**Results for films that contain zinc: electron affinity and band gap**

We ran HSE06 calculations in the unnamed code for 6 films that contain zinc, and the table gives their electron affinity and band gap. The crystal structures had been relaxed with r2SCAN before these calculations.

```
crystal             crystal structure    film  electron affinity (eV)  band gap (eV)
ZnHg2Te3(010)                    Imm2  20.0 Å                    4.29          1.080
MgZn2N2(11-20)                  P-3m1   8.3 Å                    4.03          1.092
ZnHg2TeS2(100)                   Imm2   8.6 Å                    4.04          2.035
Zn3Hg2SeS4(11-20)                 R3m   7.9 Å                    4.09          2.326
Zn5Te4Se(11-20)                   R3m   8.5 Å                    3.15          2.675
MgZn2Cd2Te5(11-20)                R3m   4.5 Å                    2.93          3.078
```

The electron affinity and the band gap tend to move in opposite directions: a larger electron affinity usually comes with a smaller band gap. The tendency does not hold for Zn3Hg2SeS4(11-20) and MgZn2N2(11-20). The electron affinity of Zn3Hg2SeS4(11-20) is larger, at 4.09 eV against 4.03 eV, but its band gap is larger: 2.326 eV against 1.092 eV. The largest electron affinity in the table belongs to ZnHg2Te3(010), at 4.29 eV. At the other end is MgZn2Cd2Te5(11-20), with 2.93 eV.